This table records the calculated Young's modulus, bulk modulus, Fermi velocity and longitudinal speed of sound for 15 crystals that contain silver. All calculations were done with r2SCAN in the unnamed plane-wave code.

```
crystal      structure  Young's modulus (GPa)  bulk modulus (GPa)  mean Fermi velocity (×10⁵ m/s)  longitudinal speed of sound (km/s)
AgIrW2            Pmm2                    322               285.2                             4.1                                 5.0
AgPtW2            Pmm2                    233               261.2                             4.4                                 4.6
NiAgRu2         P4/mmm                    214               229.1                             3.4                                 5.5
GaAgPtRu         F-43m                    132               198.5                             3.8                                 4.5
CuAgRu            P3m1                    152               178.8                             4.1                                 4.9
TiAgPt2          P-6m2                    125               165.1                             4.7                                 4.0
TiAlAg            I4mm                    161               118.9                             4.2                                 5.7
TiAl2Ag          I-4m2                    142               113.2                             4.1                                 5.9
TiGa2Ag          P-6m2                    146               108.9                             3.9                                 5.0
AlAg             P-3m1                     81                99.2                             8.7                                 4.5
ThAg2           P6/mmm                     98                89.9                             4.6                                 3.6
NiAgSn2          P-3m1                     98                88.8                             8.2                                 4.0
CuAgSn    half-Heusler                     64                87.7                            12.0                                 3.8
InCuAg    half-Heusler                     39                81.5                            12.1                                 3.5
CuAgSn2          P-3m1                     78                75.2                            10.7                                 3.8
```

On the whole, the Fermi velocity was lower where the Young's modulus was higher, although the tendency was not strict. Against this tendency, AgPtW2 had a higher Young's modulus than GaAgPtRu (233 GPa against 132 GPa) but a Fermi velocity that was higher (4.4 ×10⁵ m/s against 3.8 ×10⁵ m/s). Averaged over the 3 crystals that contain tin, the Fermi velocity was 10.3 ×10⁵ m/s. For the other crystals, the mean was 5.2 ×10⁵ m/s. The highest Fermi velocity in the table was found for InCuAg (12.1 ×10⁵ m/s), the lowest Fermi velocity for NiAgRu2 (3.4 ×10⁵ m/s).